Crystals that contain nitrogen: refractive index, static permittivity, minimum optical phonon frequency and band gap

Listed are 12 crystals that contain nitrogen with their refractive index, static permittivity, minimum optical phonon frequency and band gap, as calculated with PBEsol in VASP.

| crystal | structure | long-wavelength refractive index | static relative permittivity | min. optical phonon at Γ (cm⁻¹) | band gap (eV) |
|---|---|---|---|---|---|
| ZrNF | half-Heusler | 2.6 | 35.08 | 259 | 3.2 |
| YScAl2N4 | C2/m | 2.9 | 36.16 | 188 | 0.7 |
| Ge2SiN4 | I-42d | 2.3 | 11.05 | 168 | 2.6 |
| Li4NCl | R-3m | 2.0 | 9.46 | 138 | 1.7 |
| LiNO3 | R-3c | 1.6 | 6.98 | 132 | 3.0 |
| CaLiN | Pnma | 2.4 | 13.03 | 129 | 1.5 |
| LuScIn2N4 | P2/m | 3.0 | 44.12 | 99 | 1.7 |
| RbN3 | P4/mmm | 1.6 | 6.20 | 99 | 3.7 |
| LiCNO | R3m | 1.6 | 7.90 | 89 | 4.7 |
| KN3 | P4/mmm | 1.6 | 6.38 | 86 | 3.5 |
| BaSrIN | R3m | 2.5 | 19.97 | 57 | 1.5 |
| Sc5AlN6 | R32 | 2.7 | 110.99 | 55 | 0.6 |

The highest minimum optical phonon frequency is found for ZrNF and the lowest minimum optical phonon frequency for Sc5AlN6, at 259 cm⁻¹ and 55 cm⁻¹. The refractive index varies without clear regard to the minimum optical phonon frequency.